## Table of volume per atom and density for crystals of space group P3m1

The table lists the volume per atom and density of 10 crystals of space group P3m1, calculated with PBE in the unnamed plane-wave code. Unlike the calculated columns, the mean atomic mass comes from the formula.

```json
[
  {"crystal": "BeTe2", "mean atomic mass (u)": 88.1, "volume per atom (Å³)": 29.42, "density (g/cm³)": 4.97},
  {"crystal": "Cd3SeS2", "mean atomic mass (u)": 80.1, "volume per atom (Å³)": 27.22, "density (g/cm³)": 4.88},
  {"crystal": "Cd4SeS3", "mean atomic mass (u)": 78.1, "volume per atom (Å³)": 26.93, "density (g/cm³)": 4.82},
  {"crystal": "Zn2BeSe3", "mean atomic mass (u)": 62.8, "volume per atom (Å³)": 21.46, "density (g/cm³)": 4.86},
  {"crystal": "Zn3SeS2", "mean atomic mass (u)": 56.5, "volume per atom (Å³)": 21.26, "density (g/cm³)": 4.42},
  {"crystal": "GaInN2", "mean atomic mass (u)": 53.1, "volume per atom (Å³)": 13.88, "density (g/cm³)": 6.36},
  {"crystal": "AlGa2P3", "mean atomic mass (u)": 43.2, "volume per atom (Å³)": 20.88, "density (g/cm³)": 3.44},
  {"crystal": "Be2S5", "mean atomic mass (u)": 25.5, "volume per atom (Å³)": 28.77, "density (g/cm³)": 1.47},
  {"crystal": "Mg2Si3N", "mean atomic mass (u)": 24.5, "volume per atom (Å³)": 16.08, "density (g/cm³)": 2.53},
  {"crystal": "Al4N3", "mean atomic mass (u)": 21.4, "volume per atom (Å³)": 11.78, "density (g/cm³)": 3.02}
]
```

Al4N3 sits at the bottom of the volume per atom range with 11.78 Å³, and BeTe2 at the top with 29.42 Å³. Across the table, a larger volume per atom and a higher mean atomic mass generally occur together.

Exceptions exist. One is Be2S5, whose volume per atom of 28.77 Å³ is larger than the 21.46 Å³ of Zn2BeSe3, while its mean atomic mass of 25.5 u is lower than the 62.8 u of Zn2BeSe3. The mean volume per atom is 13.91 Å³ among the 3 crystals that contain nitrogen and 25.13 Å³ among the rest.